**Computed values for crystals of space group Cmmm: density, volume per atom and formation energy**

The table below lists the density, volume per atom and formation energy of 14 crystals of space group Cmmm, as calculated with PBEsol in Quantum ESPRESSO 7.5. A note on the mass column. No calculation is needed for it. It comes from the chemical formula alone.

<table>
<tr><th>crystal</th><th>density (g/cm³)</th><th>volume per atom (Å³)</th><th>mean atomic mass (u)</th><th>formation energy (eV/atom)</th></tr>
<tr><td>Ti5V3Si8</td><td>4.72</td><td>13.568</td><td>38.55</td><td>-0.52</td></tr>
<tr><td>MgSc2V2Cd</td><td>4.89</td><td>18.590</td><td>54.75</td><td>0.13</td></tr>
<tr><td>FeCuBr4</td><td>5.06</td><td>24.022</td><td>73.17</td><td>-0.50</td></tr>
<tr><td>MnCrO4</td><td>5.16</td><td>9.169</td><td>28.49</td><td>-1.87</td></tr>
<tr><td>VInO4</td><td>5.69</td><td>11.180</td><td>38.29</td><td>-1.95</td></tr>
<tr><td>Ti2Mo2CN</td><td>7.10</td><td>12.231</td><td>52.28</td><td>-0.78</td></tr>
<tr><td>Nb4CN3</td><td>8.29</td><td>10.652</td><td>53.21</td><td>-1.08</td></tr>
<tr><td>Al8CoRh2IrRu4</td><td>8.62</td><td>12.961</td><td>67.32</td><td>-0.80</td></tr>
<tr><td>HfTiC</td><td>9.17</td><td>14.393</td><td>79.46</td><td>-0.69</td></tr>
<tr><td>Al6Ni2CuPt3</td><td>9.66</td><td>13.298</td><td>77.34</td><td>-0.73</td></tr>
<tr><td>TaAl</td><td>10.58</td><td>16.317</td><td>103.97</td><td>-0.23</td></tr>
<tr><td>Al6CuPt3Ir2</td><td>12.03</td><td>13.750</td><td>99.59</td><td>-0.82</td></tr>
<tr><td>Ba2Pd5Pt5</td><td>13.19</td><td>18.692</td><td>148.51</td><td>-0.42</td></tr>
<tr><td>TaW4Mo3</td><td>15.87</td><td>15.747</td><td>150.52</td><td>-0.04</td></tr>
</table>

The volume per atom and the formation energy tend to rise together in this table. A crystal with a larger volume per atom will most often have a higher formation energy. A few may break the pattern. Not every pair follows the trend. For FeCuBr4 the volume per atom is 24.022 Å³ and the formation energy is -0.50 eV/atom. For TaW4Mo3 they are 15.747 Å³ and -0.04 eV/atom. So FeCuBr4 has the larger volume per atom, but its formation energy is lower. For MgSc2V2Cd the formation energy is 0.13 eV/atom. No crystal in the table goes above that. For VInO4 it is -1.95 eV/atom, and none goes below.